The table lists electron affinity, surface energy, minimum direct gap and ionisation energy for 12 films that contain arsenic, calculated with PBEsol in SIESTA 5.4.2.

```
crystal	crystal structure	film	electron affinity (eV)	surface energy (J/m²)	minimum direct gap (eV)	ionisation energy (eV)
BaZn2As2(101)	I4/mmm	11.7 Å	3.911	0.788	0.53	4.329
In3Sb2As(11-20)	P3m1	9.0 Å	3.793	0.454	0.83	4.627
GaInSbAs(11-20)	P3m1	10.7 Å	3.872	0.502	0.87	4.746
Al2GaSbAs2(11-20)	P3m1	8.3 Å	4.069	0.664	1.17	4.921
Al2BiAs(11-20)	R3m	4.3 Å	3.400	0.485	1.70	4.941
CoAs2(010)	P2_1/c	11.6 Å	4.830	1.566	0.27	4.976
AlGa4As5(100)	Imm2	6.0 Å	4.839	0.781	0.51	5.058
AlB4As5(11-20)	R3m	7.0 Å	4.594	1.110	0.82	5.122
AlIn4As5(100)	I-4m2	4.3 Å	3.551	0.517	1.58	5.132
GaAs(11-20)	wurtzite	8.0 Å	3.663	0.623	1.75	5.151
Al3InAs4(010)	Cm	8.2 Å	3.700	0.677	1.68	5.316
Al2GaAs2P(11-20)	P3m1	4.0 Å	3.609	0.712	2.04	5.499
```

- In most cases a crystal with a larger electron affinity also has a higher surface energy.
- Compared with Al2GaAs2P(11-20), GaInSbAs(11-20) has the larger electron affinity (3.872 eV against 3.609 eV), yet its surface energy of 0.502 J/m² is lower than the 0.712 J/m² of Al2GaAs2P(11-20).
- Mean surface energy: 0.537 J/m² for the 4 crystals that contain indium, 0.841 J/m² for the rest.
- Although CoAs2(010) and AlGa4As5(100) have almost equal electron affinity (4.830 eV, 4.839 eV), the surface energy is 1.566 J/m² for CoAs2(010) and 0.781 J/m² for AlGa4As5(100).
- The surface energy ranges from 0.454 J/m² for In3Sb2As(11-20) to 1.566 J/m² for CoAs2(010).